Band gap and surface energy of films with (001) faces that contain oxygen

We start with a table of 9 films with (001) faces that contain oxygen. Its columns show the band gap and surface energy, each calculated with Quantum ESPRESSO at the PBE level.

```json
[
  {"crystal": "MgO(001)", "crystal structure": "rock salt", "film": "17.0 Å", "band gap (eV)": 3.613, "surface energy (J/m²)": 0.89},
  {"crystal": "HfGeO4(001)", "crystal structure": "I4_1/a", "film": "7.9 Å", "band gap (eV)": 3.414, "surface energy (J/m²)": 0.90},
  {"crystal": "MgHf2O5(001)", "crystal structure": "Cmcm", "film": "5.2 Å", "band gap (eV)": 3.244, "surface energy (J/m²)": 1.63},
  {"crystal": "SiGeO4(001)", "crystal structure": "P2_1", "film": "7.1 Å", "band gap (eV)": 2.718, "surface energy (J/m²)": 1.41},
  {"crystal": "Ba2HfO4(001)", "crystal structure": "I4/mmm", "film": "13.5 Å", "band gap (eV)": 2.662, "surface energy (J/m²)": 0.50},
  {"crystal": "BiAsO4(001)", "crystal structure": "I4_1/a", "film": "11.9 Å", "band gap (eV)": 2.439, "surface energy (J/m²)": 0.42},
  {"crystal": "BiVO4(001)", "crystal structure": "I4_1/a", "film": "11.8 Å", "band gap (eV)": 2.298, "surface energy (J/m²)": 0.32},
  {"crystal": "TaNO(001)", "crystal structure": "C2/m", "film": "6.4 Å", "band gap (eV)": 1.966, "surface energy (J/m²)": 1.07},
  {"crystal": "IrO2(001)", "crystal structure": "rutile", "film": "4.8 Å", "band gap (eV)": 0.000, "surface energy (J/m²)": 2.56}
]
```

If you compare the band gap with the surface energy, you will not find any clear pattern here. The highest surface energy in this table is that of IrO2(001), 2.56 J/m², while the lowest is that of BiVO4(001), 0.32 J/m².